Each row holds one of 11 crystals of space group R-3m, with its elastic constant C44, Young's modulus and elastic constant C12 as calculated by PBEsol in VASP.

```
crystal   C44 (GPa)  Young's modulus (GPa)  C12 (GPa)
K4CdBi2           3                   14.2          7
BaZn             15                   41.0         13
RbClF2           11                   26.6         14
InSbTe2          43                   57.5         21
Sr2N              2                   29.4         23
BaTiF6           18                   66.6         44
LiCu3O2          10                   25.1         98
Mg3Zn2O5         77                  234.7        103
Mg2Ni3N          38                  148.3        108
Y3GaN4           81                  189.7        136
CoPtO2           84                  288.7        173
```

A higher Young's modulus generally goes with a higher elastic constant C44 in this table. Sr2N and LiCu3O2 run against this tendency: Sr2N has the higher Young's modulus (29.4 GPa against 25.1 GPa), yet its elastic constant C44 is lower (2 GPa against 10 GPa).